# Crystals with the Heusler structure compared by lattice parameter a and longitudinal speed of sound

Listed are 11 crystals with the Heusler structure together with their lattice parameter a and longitudinal speed of sound. The values were calculated in MACE 0.3.16 with MACE-MPA-0.

| crystal | a (Å) | longitudinal speed of sound (km/s) |
|---|---|---|
| LuMgHg2 | 7.0965 | 2.864 |
| Al2CoNi | 5.7380 | 6.904 |
| Li2LaGa | 6.8714 | 4.415 |
| V2CrFe | 5.7850 | 7.199 |
| Li2LaAl | 6.9550 | 5.145 |
| TiFeCo2 | 5.8136 | 5.730 |
| Li2TiAl | 6.1628 | 6.978 |
| Li2LaIn | 7.0780 | 4.480 |
| LiMg2Ag | 6.6714 | 4.443 |
| V2FeW | 5.9840 | 6.005 |
| BeFeCo2 | 5.4919 | 6.621 |

At the upper end of the longitudinal speed of sound values stands V2CrFe, with 7.199 km/s. At the lower end stands LuMgHg2, with 2.864 km/s. In general, a larger lattice parameter a goes together with a lower longitudinal speed of sound in this set, although the relation is not strict. V2CrFe and BeFeCo2 illustrate that the relation is not strict: V2CrFe has the larger lattice parameter a of the two (5.7850 Å against 5.4919 Å), yet the higher longitudinal speed of sound (7.199 km/s against 6.621 km/s). Averaged over the 4 crystals that contain iron, the longitudinal speed of sound is 6.389 km/s. For the others it is 5.033 km/s. No steady trend in the longitudinal speed of sound is found through the series Li2LaAl 5.145 km/s, Li2LaGa 4.415 km/s, Li2LaIn 4.480 km/s, in which one element descends its group.